The calculations cover 13 crystals of space group P1. They were run with PBEsol in GPAW 26.7.0. The table collects the resulting band gap, volume per atom and formation energy. Mean atomic mass needs no calculation of the crystal. The formula fixes it. A caution applies here. The calculations say nothing about whether each crystal can be made. Some are known only on paper.

```
crystal         band gap (eV)  mean atomic mass (u)  volume per atom (Å³)  formation energy (eV/atom)
TaV3O10                 1.780                    35                 10.76                     -2.3761
YSc2AlN4                0.336                    33                 11.39                     -1.6760
GeO2                    3.480                    35                 19.66                     -1.5912
YScAl2N4                0.925                    30                 10.76                     -1.4567
Ta4Nb2CN2               0.000                   106                 13.27                     -0.9431
Ga2HgS4                 0.983                    67                 22.18                     -0.5527
KCrSbAsS7               0.399                    47                 24.66                     -0.3835
Ge2SnPbSe2S2            0.000                    87                 23.67                     -0.3627
GeSnSeS3                1.714                    61                 26.27                     -0.3189
AlGa3In2Sb3As3          0.000                    88                 27.47                     -0.1674
GeSnSb2Te5              0.000                   119                 30.93                     -0.1047
SiGe10Pb                0.000                    80                 21.22                      0.1572
SiGeSnPb2C3             0.174                    84                 17.85                      0.8351
```

The mean atomic mass and the formation energy tend to go together. A higher mean atomic mass mostly comes with a higher formation energy. One exception is Ta4Nb2CN2 against GeSnSeS3. Ta4Nb2CN2 has the higher mean atomic mass (106 u against 61 u). Yet its formation energy is lower: -0.9431 eV/atom against -0.3189 eV/atom. Consider the 3 crystals that contain lead. Their formation energy averages 0.2099 eV/atom. For all other crystals, the average is -0.9570 eV/atom.